The volume per atom and density shown here for 12 crystals of three elements were obtained by calculation, with PBE as the method and VASP as the program. Unlike the other columns, the mean atomic mass needs no calculation beyond the chemical formula.

```
crystal                   volume per atom (Å³)  mean atomic mass (u)  density (g/cm³)
Ti2InC6 (Fm-3m)                            9.6                    31             5.42
H11NO4 (P1)                                9.9                     6             0.93
SnPb3O4 (P4mm)                            21.6                   101             7.74
Si3Bi2Te2 (R-3m)                          25.3                   108             7.10
Cs2Zr2Ru (P-3m1)                          42.0                   110             4.34
MgVS3 (cubic perovskite)                  19.4                    34             2.93
GaB2As3 (I-4m2)                           16.9                    53             5.18
Zr2TiC3 (P-3m1)                           12.1                    44             6.09
AlGa2Sb3 (P6/mmm)                         28.1                    89             5.23
Zr2BN3 (P-3m1)                            10.1                    39             6.42
KSi3I (P4mm)                              26.1                    50             3.19
Cs3Li4Cd (Pm-3m)                          47.8                    67             2.34
```

The volume per atom spans from 9.6 Å³ for Ti2InC6 up to 47.8 Å³ for Cs3Li4Cd. If we compare the mean atomic mass with the volume per atom, we find that the two rise together for the most part. Si3Bi2Te2 does not fit this tendency: its mean atomic mass is higher than that of Cs3Li4Cd (108 u against 67 u), yet its volume per atom is smaller (25.3 Å³ against 47.8 Å³). Si3Bi2Te2 and Cs2Zr2Ru have nearly the same mean atomic mass, 108 u and 110 u, yet their volumes per atom differ clearly: 25.3 Å³ against 42.0 Å³.

With PBE, the volumes usually come out slightly too large, and the densities correspondingly slightly too low.